Let us work through a set of 9 crystals that contain lead. Their effective hole mass and band gap were calculated with GPAW 26.7.0 at the PBE level and are listed below. All crystal structures were first relaxed with PBEsol, and the calculations were then done on those structures. The mean atomic mass listed here follows from the formula and does not depend on the calculations. Keep in mind that PBE tends to give band gaps that are smaller than measured values.

| crystal | hole mass (mₑ) | mean atomic mass (u) | band gap (eV) |
|---|---|---|---|
| Sn3PbF8 (Pm-3m) | 2.97 | 59.6 | 3.222 |
| PbBr2 (rutile) | 1.00 | 122.3 | 2.473 |
| PbSb2O6 (P-31m) | 0.68 | 60.7 | 1.970 |
| HfTiSnPbO6 (F-43m) | 0.41 | 64.8 | 2.096 |
| Ti2SnPbO6 (P4/mmm) | 0.40 | 51.8 | 1.236 |
| Ge3PbS4 (Cm) | 0.36 | 69.2 | 0.509 |
| CsPbF3 (cubic perovskite) | 0.33 | 79.4 | 2.659 |
| Pb6TeS5 (P3m1) | 0.32 | 127.6 | 0.700 |
| Pb4SeS3 (Imma) | 0.11 | 125.5 | 0.309 |

- In most rows, the band gap is larger when the effective hole mass is larger. This is a tendency rather than a strict rule.
- A departure from this is found for PbSb2O6 and CsPbF3. Although the effective hole mass of PbSb2O6 is larger (0.68 mₑ versus 0.33 mₑ), its band gap is smaller (1.970 eV versus 2.659 eV).
- Among the crystals, 3 contain tin. Their effective hole mass averages 1.26 mₑ, and that of the other crystals averages 0.47 mₑ.